# Surface energy, band gap, electron affinity and ionisation energy of films that contain selenium

PBEsol calculations in GPAW gave the surface energy, band gap, electron affinity and ionisation energy listed here for 16 films that contain selenium.

| crystal | crystal structure | film | surface energy (J/m²) | band gap (eV) | electron affinity (eV) | ionisation energy (eV) |
|---|---|---|---|---|---|---|
| Cd3Te2Se(010) | Imm2 | 20.2 Å | 0.27 | 0.897 | 4.4 | 5.3 |
| CaSeO4(001) | I4_1/a | 8.7 Å | 0.41 | 3.556 | 4.0 | 7.6 |
| GaAgSe2(110) | I-42d | 4.2 Å | 0.30 | 2.205 | 3.8 | 6.0 |
| Bi2SeO2(101) | I4/mmm | 3.7 Å | 0.41 | 1.677 | 3.5 | 5.1 |
| GaAuTeSe(11-20) | R3m | 8.6 Å | 0.14 | 0.873 | 4.3 | 5.2 |
| ZnCd2Te2Se(11-20) | P3m1 | 6.6 Å | 0.32 | 1.496 | 3.9 | 5.4 |
| GaCuSe2(110) | I-42d | 11.9 Å | 0.43 | 0.906 | 4.2 | 5.2 |
| Zn6Te5Se(100) | C2 | 6.4 Å | 0.36 | 1.538 | 3.8 | 5.3 |
| ScTlSe2(11-20) | R-3m | 5.9 Å | 0.68 | 0.549 | 3.9 | 4.4 |
| CdSe(110) | rock salt | 4.0 Å | 0.41 | 0.822 | 4.3 | 5.2 |
| InAgSe2(100) | P4/nmm | 7.9 Å | 0.43 | 0.163 | 4.5 | 4.7 |
| Sc2TeSe2(100) | I-4m2 | 8.2 Å | 0.36 | 0.293 | 5.2 | 5.4 |
| RuSe2(001) | Pa-3 | 11.9 Å | 1.19 | 0.461 | 4.6 | 5.0 |
| MgZn2SeS2(11-20) | P3m1 | 5.9 Å | 0.54 | 2.497 | 3.4 | 5.9 |
| Te2Se(100) | C2 | 14.4 Å | 0.22 | 0.463 | 4.2 | 4.7 |
| ZnCu2GeSe2S2(010) | Pmn2_1 | 13.2 Å | 0.23 | 0.599 | 4.3 | 4.9 |

Crystals with a larger electron affinity mostly have a smaller band gap. Compare Cd3Te2Se(010) and Te2Se(100): the electron affinity is 4.4 eV against 4.2 eV, so larger for Cd3Te2Se(010), but the band gap of Cd3Te2Se(010), 0.897 eV, is larger than the 0.463 eV of Te2Se(100). At the extremes of band gap stand CaSeO4(001) with 3.556 eV and InAgSe2(100) with 0.163 eV.